**Computed values of density, density of states near the Fermi level and volume per atom in crystals that contain tungsten**

This table covers 16 crystals that contain tungsten. For each crystal it gives density, density of states near the Fermi level and volume per atom. The values come from PW91 calculations run in SIESTA 5.4.2.

| crystal | structure | density (g/cm³) | DOS within 0.2 eV of the Fermi level (states/eV per atom) | volume per atom (Å³) |
|---|---|---|---|---|
| HfV2WN2 | P4mm | 11.4 | 0.560 | 11.9 |
| WSiC2 | P3m1 | 8.3 | 0.359 | 11.9 |
| HfWN | P3m1 | 15.0 | 0.320 | 13.9 |
| WN | NiAs type | 16.0 | 0.409 | 10.3 |
| ReW | CsCl type | 19.6 | 0.904 | 15.7 |
| WSi | CsCl type | 12.2 | 1.100 | 14.4 |
| WClO2 | P4/mmm | 5.8 | 0.399 | 17.8 |
| TiAlWC | R3m | 8.1 | 0.613 | 13.8 |
| HfNb2WN2 | P4mm | 11.8 | 0.789 | 13.5 |
| WMo | CsCl type | 14.5 | 0.534 | 16.0 |
| WN | wurtzite | 13.7 | 0.695 | 12.0 |
| Al5CoW2 | P4/mmm | 7.9 | 0.421 | 14.7 |
| HfWMo2N2 | P4mm | 12.7 | 0.392 | 12.7 |
| TiAlW | Fmm2 | 8.8 | 0.836 | 16.2 |
| WMo2 | Fmmm | 13.0 | 0.591 | 16.0 |
| ZrW2 | cubic Laves | 13.5 | 0.476 | 18.8 |

No clear tendency links the density of states near the Fermi level to the volume per atom in these data. WClO2 and HfWMo2N2 stand close together in density of states near the Fermi level, at 0.399 states/eV per atom and 0.392 states/eV per atom. In volume per atom they are clearly apart, at 17.8 Å³ and 12.7 Å³.

Of all crystals in the table, ZrW2 has the largest volume per atom, with 18.8 Å³. WN (NiAs type) has the smallest, with 10.3 Å³. The 6 crystals that contain nitrogen have a mean volume per atom of 12.4 Å³. The other crystals have a mean volume per atom of 15.5 Å³.